Table of density, minimum direct gap and formation energy for crystals that contain carbon

Calculated values of the density, minimum direct gap and formation energy for 9 crystals that contain carbon are collected in the table. The calculations used PBEsol in GPAW.

| crystal | structure | density (g/cm³) | minimum direct gap (eV) | formation energy (eV/atom) |
|---|---|---|---|---|
| CaCdC2O6 | R-3 | 3.84 | 4.36 | -1.87 |
| YScC3N6 | Cm | 3.32 | 2.23 | -0.78 |
| KCSN | Pbcm | 1.98 | 3.98 | -0.41 |
| HfSi4C5 | P3m1 | 5.11 | 1.33 | -0.11 |
| BaP2C | R-3m | 2.62 | 0.64 | -0.03 |
| CdCS3 | R-3c | 3.76 | 1.39 | 0.01 |
| MgSiSeC | R3m | 3.23 | 0.26 | 0.18 |
| Si4PbC5 | I-4m2 | 5.40 | 0.80 | 0.19 |
| SiPbC2 | R3m | 7.71 | 0.85 | 0.81 |

At the top of the range of formation energy is SiPbC2 with 0.81 eV/atom. At the bottom is CaCdC2O6 with -1.87 eV/atom. On the whole, the minimum direct gap is smaller where the formation energy is higher. Compare SiPbC2 with BaP2C. The formation energy of SiPbC2 is higher (0.81 eV/atom against -0.03 eV/atom), while its minimum direct gap is larger (0.85 eV against 0.64 eV). Grouping the crystals helps here: the 4 that contain silicon have a mean formation energy of 0.27 eV/atom, the rest a mean of -0.62 eV/atom.